Crystals that contain oxygen: band gap and volume per atom

Calculated band gap and volume per atom for 8 crystals that contain oxygen follow. Method: MS2, program: VASP.

\begin{tabular}{lrr}
\hline
crystal & band gap (eV) & volume per atom (Å³) \\
\hline
SiO2 (P3\_121) & 6.29 & 12.795 \\
ZrO2 (P4\_2/mnm) & 3.90 & 12.851 \\
GaInO3 (R3c) & 1.96 & 11.033 \\
SrSnO3 (cubic perovskite) & 1.78 & 13.452 \\
SnO2 (P4\_2/mnm) & 1.39 & 12.125 \\
Na2O (Pn-3m) & 0.74 & 20.673 \\
BaPbO3 (Imma) & 0.16 & 15.900 \\
In2O (Pn-3m) & 0.00 & 20.940 \\
\hline
\end{tabular}

Band gap is largest for SiO2, at 6.29 eV, and smallest for In2O, at 0.00 eV. Crystals with a larger volume per atom mostly have a smaller band gap. SiO2 and GaInO3 go against this tendency. SiO2 has the larger volume per atom (12.795 Å³ against 11.033 Å³), yet its band gap is larger: 6.29 eV against 1.96 eV. A further case runs against the trend. SnO2 has a volume per atom of 12.125 Å³ and a band gap of 1.39 eV, while ZrO2 has 12.851 Å³ and 3.90 eV, so ZrO2 has the larger volume per atom of the two, yet its band gap is larger.